### Computed volume per atom and density of elemental crystals

Here are 8 elemental crystals. For each one we give the volume per atom and density, calculated with revPBE+D4 in VASP.

| crystal | volume per atom (Å³) | density (g/cm³) |
|---|---|---|
| Gd (hcp) | 33.1 | 7.89 |
| Sn (C2/m) | 26.5 | 7.44 |
| In (hcp) | 26.3 | 7.25 |
| Hf (bcc) | 22.3 | 13.30 |
| Si (diamond) | 19.6 | 2.38 |
| Pd (hcp) | 14.9 | 11.83 |
| Ru (hcp) | 13.5 | 12.45 |
| C (diamond) | 5.6 | 3.57 |

The volume per atom spans a range from 5.6 Å³ for C to 33.1 Å³ for Gd. There is no clear link between the density and the volume per atom here. Density is the mean atomic mass divided by the volume per atom. With mass in u and volume in Å³, multiply by 1.6605 to get g/cm³.